# Computed density and volume per atom, crystals of space group F-43m that contain sulfur

For 13 crystals of space group F-43m that contain sulfur I calculated the density and volume per atom with MACE-MPA-0, using MACE. The results are in the table. The mean atomic mass column comes straight from the formula, not from the calculations. Whether every crystal here can actually be made is not something these calculations show. Some are only known on paper.

```
crystal     density (g/cm³)  volume per atom (Å³)  mean atomic mass (u)
ZnSO4                 2.172                 20.57                    27
SnTeS                 5.243                 29.39                    93
FeCuRh4S8             5.657                 16.51                    56
Y4MgZnS8              3.400                 24.48                    50
TaTeS                 7.492                 25.16                   114
CaSO4                 1.466                 25.71                    23
V4AlS8                3.555                 17.51                    37
MgSc4ZnS8             2.905                 21.48                    38
MoTeS                 6.227                 22.72                    85
NbTeS                 5.338                 26.19                    84
Ag8S                  7.844                 21.05                    99
MgIn4HgS8             4.757                 23.45                    67
SrTiSnPbS6            4.665                 23.27                    65
```

The density ranges from 1.466 g/cm³ for CaSO4 to 7.844 g/cm³ for Ag8S. On the whole, the mean atomic mass is higher where the density is higher. An exception is FeCuRh4S8: its density is higher than that of SnTeS (5.657 g/cm³ against 5.243 g/cm³), yet its mean atomic mass is lower (56 u against 93 u). The larger volume per atom of SnTeS, 29.39 Å³ against 16.51 Å³ for FeCuRh4S8, makes it the less dense crystal, even with its heavier atoms. Density is mean atomic mass over volume per atom, so nothing else is needed to explain this. Among the entries, 3 crystals contain zinc. Their mean density is 2.826 g/cm³, while the others average 5.224 g/cm³.